Crystals that contain carbon: volume per atom and density

Here are 12 crystals that contain carbon with their volume per atom and density. The values come from revPBE calculations run in VASP 6.6.1. Mean atomic mass comes from the formula alone, not from the calculations.

| crystal | volume per atom (Å³) | density (g/cm³) | mean atomic mass (u) |
|---|---|---|---|
| TiC (rock salt) | 10.31 | 4.82 | 30 |
| SiC (P6_3mc) | 10.59 | 3.14 | 20 |
| SiC (wurtzite) | 10.59 | 3.14 | 20 |
| SiC (zinc blende) | 10.60 | 3.14 | 20 |
| WC (rock salt) | 10.61 | 15.33 | 98 |
| WC (WC type) | 10.64 | 15.28 | 98 |
| WC (Cmmm) | 11.96 | 13.60 | 98 |
| CaBeBC (P3m1) | 12.46 | 2.40 | 18 |
| HfC (rock salt) | 12.70 | 12.45 | 95 |
| ZrC (rock salt) | 13.20 | 6.49 | 52 |
| Ti3AlC (Pm-3m) | 14.82 | 4.09 | 37 |
| Cd2C (antifluorite) | 17.58 | 7.46 | 79 |

Mean atomic mass and density tend to move together here. The crystals with a higher mean atomic mass mostly show a higher density. Compare Ti3AlC and TiC: Ti3AlC has a mean atomic mass of 37 u and TiC one of 30 u, so Ti3AlC has the higher mean atomic mass. Its density is lower, though: 4.09 g/cm³ for Ti3AlC, 4.82 g/cm³ for TiC. Ti3AlC comes out less dense than TiC despite its heavier atoms. This follows from the volume per atom: 14.82 Å³ for Ti3AlC, 10.31 Å³ for TiC. With density equal to mass over volume per atom, the extra room wins.